Band gaps of crystals that contain arsenic

The values below are calculated, not measured. They give the band gaps of 8 crystals that contain arsenic, from rMS-RPBEl runs in VASP. The atomic positions and cells had been relaxed with r2SCAN before these runs. The mean atomic mass is not a calculated result. It follows from the formula.

| crystal | mean atomic mass (u) | band gap (eV) |
|---|---|---|
| PtSbAs (P2_13) | 131 | 0.0 |
| In6Sb3As2P (Cm) | 103 | 0.0 |
| Y5ScAs3Te3 (Cm) | 91 | 0.0 |
| MoAs (Pnma) | 85 | 0.0 |
| CdSnAsP (I2_12_12_1) | 84 | 0.2 |
| CuAg5As2S8 (C2) | 63 | 0.6 |
| CuAg2AsS4 (I-4) | 60 | 0.5 |
| Al6Sb3As2P (Cm) | 59 | 1.0 |

In most cases, a crystal with a larger band gap has a lower mean atomic mass. This is a tendency, not a law. CuAg2AsS4 and CuAg5As2S8 are a counterexample. With 0.6 eV against 0.5 eV, CuAg5As2S8 has the larger band gap. But its mean atomic mass is higher: 63 u, against 60 u for CuAg2AsS4.